# Density of states near the Fermi level and lattice parameter c of crystals of space group Pnnm

This file holds density of states near the Fermi level and lattice parameter c for 18 crystals of space group Pnnm. The values come from PBEsol calculations run in VASP.

```
crystal  DOS within 0.2 eV of the Fermi level (states/eV per atom)   c (Å)
Fe2C                                                         0.817  2.7927
MnO2                                                         0.236  2.8318
CoB4                                                         0.434  2.9322
CdAg3                                                        0.270  2.9422
Mo2C                                                         0.561  3.0028
Ta2C                                                         0.288  3.0475
FeSb2                                                        0.502  3.1185
Rh2B                                                         0.842  3.1463
MnS2                                                         0.270  3.1767
Hf2N                                                         0.428  3.2076
Zr2CN                                                        0.377  3.2114
Pt2B                                                         0.246  3.2647
Zr2N                                                         0.519  3.2754
SnC                                                          0.103  3.5340
FeHSe2                                                       0.452  3.6138
RhS2                                                         0.712  3.6485
CoNiSn2                                                      0.582  3.8499
AuPtGe2                                                      0.380  3.8619
```

In this table, the lattice parameter c says little about the density of states near the Fermi level. Fe2C and MnO2 have nearly the same lattice parameter c (2.7927 Å and 2.8318 Å). Their density of states near the Fermi level differs clearly: 0.817 states/eV per atom against 0.236 states/eV per atom.